### Point defects in crystals that contain nitrogen: calculated maximum shift of a host atom and outward shift of the neighbours

Using VASP at the r2SCAN level, we have calculated the maximum shift of a host atom and outward shift of the neighbours of 15 point defects in crystals that contain nitrogen. The results are collected in the table below.

```
crystal    crystal structure                                                    defect  max. shift of a host atom (Å)  mean outward shift of neighbours (Å)
AlGaAsN                 P3m1                               N vacancy, cell of 35 atoms                            0.8                                 -0.12
AlB4Sb4N                 R3m                Sb vacancy (site 4 of 4), cell of 29 atoms                            0.6                                  0.07
Al6As3PN2               P31m                         P-on-N antisite, cell of 36 atoms                            0.3                                  0.33
YSc2InN4              I4/mmm  N vacancy (next to 1 In, 4 Sc and 1 Y), cell of 31 atoms                            0.2                                  0.05
Sc2InN3               I4/mmm                              Sc vacancy, cell of 29 atoms                            0.2                                  0.16
Al2InN3               Cmc2_1       N vacancy (next to 3 Al and 1 In), cell of 23 atoms                            0.2                                  0.00
YN                 rock salt                               Y vacancy, cell of 31 atoms                            0.2                                  0.18
Sc4InN5                 R-3m                Sc vacancy (site 2 of 2), cell of 29 atoms                            0.2                                  0.16
AlBN2                    R3m                Al vacancy (site 2 of 2), cell of 31 atoms                            0.2                                  0.11
Zr3Sn3N8                R-3m                Zr vacancy (6-fold site), cell of 27 atoms                            0.1                                  0.13
Hf2CN                   R-3m                               C vacancy, cell of 27 atoms                            0.1                                  0.08
Al5GaN6                 P31m                 N vacancy (site 1 of 3), cell of 35 atoms                            0.1                                 -0.04
YSc2In2N5                R3m          Y-on-Sc antisite (site 2 of 2), cell of 30 atoms                            0.1                                  0.07
Hf3TiN4                Pm-3m                       Ti-on-Hf antisite, cell of 32 atoms                            0.1                                 -0.01
Si5GeN8                   Pm                 N vacancy (site 8 of 8), cell of 27 atoms                            0.0                                 -0.03
```

The outward shift of the neighbours and the maximum shift of a host atom do not appear to be related in any systematic way here. The largest outward shift of the neighbours in the table belongs to the P-on-N antisite in Al6As3PN2 (0.33 Å), and the smallest to the N vacancy in AlGaAsN (-0.12 Å).